## Fermi velocity, maximum atomic spin moment and degree of spin polarisation near the Fermi level for crystals that contain nickel

The following table gives Fermi velocity, maximum atomic spin moment and degree of spin polarisation near the Fermi level for 10 crystals that contain nickel. These are calculated values, obtained with Quantum ESPRESSO at the PBEsol level. All structures were first relaxed at the PBE level. Unlike the other columns, the mean atomic mass is fixed by the formula and not calculated.

```
crystal            mean Fermi velocity (×10⁵ m/s)  mean atomic mass (u)  max. spin moment of an atom (μB)  degree of spin polarisation (%)
MnNi2Ge (Heusler)                             4.1                  61.2                              3.36                             23.4
FeNiPdPt (Pmmm)                               3.1                 104.0                              3.24                             54.7
Fe2NiPt (Cmmm)                                4.2                  91.4                              2.82                             48.0
FeCo2Ni (Cmmm)                                3.0                  58.1                              2.60                             67.6
FeNi3 (P-6m2)                                 2.5                  58.0                              2.51                             70.5
Co2NiCu (Pmm2)                                2.5                  60.0                              1.78                             69.0
NiPt (R-3m)                                   3.2                 126.9                              0.83                             68.9
Ni3Pd (P-6m2)                                 1.9                  70.6                              0.81                             82.0
Ni3Pt (P-6m2)                                 2.0                  92.8                              0.80                             81.6
TiAlCoNi (P4mm)                               2.6                  48.1                              0.49                              0.8
```

Crystals whose Fermi velocity is higher mostly show a larger maximum atomic spin moment as well. NiPt and FeCo2Ni are an exception: the Fermi velocity of NiPt is higher (3.2 ×10⁵ m/s against 3.0 ×10⁵ m/s), but its maximum atomic spin moment of 0.83 μB is smaller than that of FeCo2Ni (2.60 μB). Of the crystals listed, MnNi2Ge has the largest maximum atomic spin moment (3.36 μB) and TiAlCoNi the smallest (0.49 μB).